### Computed lattice parameter a and density for crystals of space group I4/m that contain sulfur

The following 8 crystals of space group I4/m that contain sulfur are shown with lattice parameter a and density. The calculations used PET-OMat-S and were run in UPET. Unlike the other values, the mean atomic mass follows directly from the formula.

| crystal | mean atomic mass (u) | a (Å) | density (g/cm³) |
|---|---|---|---|
| V5S4 | 42.55 | 8.9436 | 4.99 |
| Ag4TeS5 | 71.94 | 8.5903 | 6.05 |
| In6Te2SeS12 | 67.04 | 7.5280 | 4.02 |
| In6TeSe2S12 | 64.72 | 7.4135 | 4.01 |
| Ba2CaReS6 | 69.33 | 7.0122 | 4.56 |
| Sr2CaReS6 | 59.39 | 6.7668 | 4.14 |
| Sr2CdWS6 | 66.39 | 6.6646 | 4.72 |
| Sr2TiIrS6 | 60.77 | 6.3406 | 4.81 |

In this table, the lattice parameter a does not clearly track the density. Of these crystals, V5S4 has the largest lattice parameter a, at 8.9436 Å. Sr2TiIrS6 has the smallest lattice parameter a, at 6.3406 Å. Crystals that contain strontium, 3 of them, have a mean lattice parameter a of 6.5907 Å. The remaining ones have a mean of 7.8975 Å.